### Calculated band gap on the k-point mesh and maximum atomic spin moment for crystals of four elements

Calculations with PBE+U in VASP were carried out for 15 crystals of four elements, and the resulting band gap on the k-point mesh and maximum atomic spin moment are collected in the table. Zero stands for any gap under 0.1 eV.

<table>
<tr><th>crystal</th><th>gap on the k-point mesh (eV)</th><th>max. spin moment of an atom (μB)</th></tr>
<tr><td>La3EuPt5As8 (Amm2)</td><td>0.00</td><td>6.7</td></tr>
<tr><td>Ca2Cr3CdO9 (P2_1/m)</td><td>0.00</td><td>2.3</td></tr>
<tr><td>Gd2CoNi2Si6 (P2/m)</td><td>0.00</td><td>6.9</td></tr>
<tr><td>Ba3VCr2O9 (P6_3/mmc)</td><td>0.00</td><td>2.7</td></tr>
<tr><td>Ba4CrRe2O12 (R-3m)</td><td>0.00</td><td>2.8</td></tr>
<tr><td>TiCrO3F2 (Cmcm)</td><td>0.00</td><td>2.5</td></tr>
<tr><td>EuNi5Ru4Si4 (I4/mcm)</td><td>0.00</td><td>6.7</td></tr>
<tr><td>Na2TiCr2O7 (Fmmm)</td><td>0.35</td><td>2.4</td></tr>
<tr><td>Na4V3MnO8 (P-1)</td><td>1.02</td><td>3.9</td></tr>
<tr><td>NaVAsO4 (R-3)</td><td>1.16</td><td>2.6</td></tr>
<tr><td>SrInCoO4 (P-6)</td><td>1.29</td><td>3.1</td></tr>
<tr><td>Nb2FeCo2O8 (C2/c)</td><td>2.25</td><td>3.8</td></tr>
<tr><td>Rb2HfFe3F12 (C2/m)</td><td>3.14</td><td>3.8</td></tr>
<tr><td>Rb2LiFe3F12 (C2/m)</td><td>3.23</td><td>4.4</td></tr>
<tr><td>KCrW2O8 (C2/m)</td><td>3.28</td><td>2.9</td></tr>
</table>

The largest maximum atomic spin moment in the table is found for Gd2CoNi2Si6 (6.9 μB), and the smallest maximum atomic spin moment for Ca2Cr3CdO9 (2.3 μB). The values of band gap on the k-point mesh show no clear dependence on maximum atomic spin moment here. When only the 10 crystals that contain oxygen are considered, the mean maximum atomic spin moment is 2.9 μB. The rest average 5.7 μB.